Table of crystals of space group I4/mcm with density, lattice parameter a and formation energy

Here are 8 crystals of space group I4/mcm with their density, lattice parameter a and formation energy. These values come from LDA calculations run in Quantum ESPRESSO. The mean atomic mass is listed for reference. It is fixed by the composition, not computed.

| crystal | density (g/cm³) | a (Å) | formation energy (eV/atom) | mean atomic mass (u) |
|---|---|---|---|---|
| KHF2 | 2.69 | 5.45 | -2.516 | 19.53 |
| Al2Cu | 4.65 | 5.95 | -0.194 | 39.17 |
| NaGaSe2 | 4.87 | 7.39 | -0.832 | 62.66 |
| KInTe2 | 5.41 | 8.38 | -0.695 | 102.28 |
| AlInSe2 | 5.50 | 7.41 | -0.211 | 74.94 |
| AlInTe2 | 5.92 | 8.21 | -0.345 | 99.25 |
| ZnSnTe2 | 7.20 | 7.50 | 0.105 | 109.82 |
| Re2B | 18.86 | 5.46 | -0.190 | 127.74 |

The formation energy ranges from -2.516 eV/atom for KHF2 up to 0.105 eV/atom for ZnSnTe2. Looking down the columns, crystals with a higher density usually also show a higher formation energy. KInTe2 and Al2Cu go against the trend. The density is higher for KInTe2 (5.41 g/cm³ versus 4.65 g/cm³), but the formation energy of KInTe2 (-0.695 eV/atom) is lower than that of Al2Cu (-0.194 eV/atom).

LDA usually gives volumes slightly smaller than measured, and so densities slightly too high.